Calculated effective hole mass and Debye temperature for 11 crystals that contain lithium (PBE, SIESTA).

```
crystal      structure  hole mass (mₑ)  elastic Debye temperature (K)
LiH          rock salt           0.440                         1183.1
NaLiNb2O4        P-3m1           0.673                          630.0
NaLiSiH6         F-43m           0.689                          621.3
NaLiTa2O4        P-3m1           0.681                          504.5
Li5GaTeN2       P4/mmm           0.660                          348.5
Li2PtH4         I4/mmm           1.255                          272.6
LiBiO3             R-3           3.394                          255.8
Li2AsPSe4           P1           0.554                          223.3
Li3Cu2Cl5         C2/m           3.490                          201.9
K2LiSb            Cmcm           1.512                          192.7
Li2Cu2AgCl5       C2/m           2.977                          168.4
```

The largest effective hole mass in the table is that of Li3Cu2Cl5 (3.490 mₑ), the smallest that of LiH (0.440 mₑ). There is a general tendency here for a larger effective hole mass to go with a lower Debye temperature.

Against the trend, NaLiSiH6 has a Debye temperature of 621.3 K, higher than the 223.3 K of Li2AsPSe4, even though its effective hole mass of 0.689 mₑ is larger than the 0.554 mₑ of Li2AsPSe4. Averaged over the 3 crystals that contain sodium, the effective hole mass is 0.681 mₑ. The remaining crystals average 1.785 mₑ.